**Crystals that contain chlorine: calculated band gaps**

I calculated band gaps for 9 crystals that contain chlorine with LDA, using FLEUR. The results are collected in the table below. The geometries had been relaxed with PBE+D3(BJ) before I ran these calculations. Unlike the other values, the mean atomic mass follows from the formula alone.

\begin{tabular}{lrrr}
\hline
crystal & structure & mean atomic mass (u) & band gap (eV) \\
\hline
TaWAs2Cl2 & P-6m2 & 97.6 & 0.000 \\
Na2CuBr2Cl & P3m1 & 50.8 & 1.413 \\
CdCl2 & fluorite & 61.1 & 1.196 \\
LuScCl6 & R3 & 54.1 & 3.707 \\
BiTeCl & P6\_3mc & 124.0 & 1.063 \\
CuAu2Br2Cl & P3m1 & 108.8 & 0.000 \\
ZrCl3 & P6\_3/mcm & 49.4 & 0.000 \\
BaCl2 & P-62m & 69.4 & 4.287 \\
CuCl & I4\_1/amd & 49.5 & 1.401 \\
\hline
\end{tabular}

In this table, knowing the mean atomic mass of a crystal tells me little about its band gap.